**Calculated band gaps for a set of crystals that contain selenium**

Gathered in the table are 12 crystals that contain selenium, together with their band gaps as calculated with Quantum ESPRESSO 7.5 using revPBE. The structures had been optimised beforehand with PBE, a different method from that of the present calculations. The column of mean atomic masses derives from the formulas and not from the calculations.

<table>
<tr><th>crystal</th><th>structure</th><th>mean atomic mass (u)</th><th>band gap (eV)</th></tr>
<tr><td>Cd3HgSeS3</td><td>P3m1</td><td>89.12</td><td>0.210</td></tr>
<tr><td>Zn3TeSeS</td><td>Cm</td><td>72.46</td><td>1.083</td></tr>
<tr><td>MgZn2Se3</td><td>P3m1</td><td>65.33</td><td>1.514</td></tr>
<tr><td>Ti2Pt2SeS7</td><td>Cm</td><td>65.77</td><td>0.449</td></tr>
<tr><td>TaVSe5</td><td>Pm</td><td>89.54</td><td>0.344</td></tr>
<tr><td>BaSrTi2Se6</td><td>P4/mmm</td><td>79.45</td><td>0.000</td></tr>
<tr><td>Mg2Hg4SeS5</td><td>P3m1</td><td>90.85</td><td>0.181</td></tr>
<tr><td>Zn3Cd3Te2Se2S2</td><td>Pc</td><td>84.22</td><td>0.746</td></tr>
<tr><td>ZnCd3Se3S</td><td>Pm</td><td>83.95</td><td>0.751</td></tr>
<tr><td>Cd4TeSe3</td><td>P3m1</td><td>101.77</td><td>0.175</td></tr>
<tr><td>Zn2TeSe</td><td>P3m1</td><td>84.33</td><td>0.550</td></tr>
<tr><td>Mg4Te3Se</td><td>P3m1</td><td>69.87</td><td>2.096</td></tr>
</table>

In most of these crystals a higher mean atomic mass is matched by a smaller band gap, although this holds as a tendency rather than a rule. One pair that goes against it is TaVSe5 and BaSrTi2Se6. Although TaVSe5 has the higher mean atomic mass, 89.54 u compared with 79.45 u, its band gap of 0.344 eV is larger than the 0.000 eV of BaSrTi2Se6. For the 3 crystals that contain magnesium, the mean band gap comes to 1.264 eV, and for the remaining crystals to 0.479 eV.

The band gaps reported here come from revPBE, which usually yields values smaller than those measured.